Molybdenum-doped crystals: distance to the site's neighbours and substitution energy

Here you will find 12 molybdenum-doped crystals, each with its distance to the site's neighbours and substitution energy as calculated in the unnamed plane-wave code at the r2SCAN+rVV10 level.

| crystal | crystal structure | defect | mean distance to neighbours (Å) | substitution energy (eV) |
|---|---|---|---|---|
| RuO2 | P4_2/mnm | Mo-doped, cell of 24 atoms | 1.934 | −2.6 |
| NbCr2 | cubic Laves | Mo-doped, cell of 24 atoms | 2.511 | 0.1 |
| SnS2 | P6_3mc | Mo-doped, cell of 24 atoms | 2.472 | 0.2 |
| InSe | P6_3/mmc | Mo-doped, cell of 32 atoms | 2.731 | 5.3 |
| ZnO | wurtzite | Mo-doped, cell of 36 atoms | 1.965 | 3.3 |
| SiC | P6_3mc | Mo-doped, cell of 48 atoms | 2.026 | 4.1 |
| Rh | fcc | Mo-doped, cell of 27 atoms | 2.653 | −1.3 |
| ZrS2 | CdI2 type | Mo-doped, cell of 27 atoms | 2.483 | 4.0 |
| SnO | P4/nmm | Mo-doped, cell of 32 atoms | 2.086 | 2.0 |
| Nb2Ni | I4/mcm | Mo-doped, cell of 24 atoms | 2.962 | 0.4 |
| Cr23C6 | Fm-3m | Mo-doped, cell of 29 atoms | 2.158 | 0.6 |
| ZnS | zinc blende | Mo-doped, cell of 32 atoms | 2.344 | 3.6 |

Mo-doped InSe has the highest substitution energy in the table, at 5.3 eV, and Mo-doped RuO2 the lowest, at −2.6 eV. No clear link between the distance to the site's neighbours and the substitution energy shows up in these results.

The defect energies are for neutral defects and for atoms exchanged with the pure elements.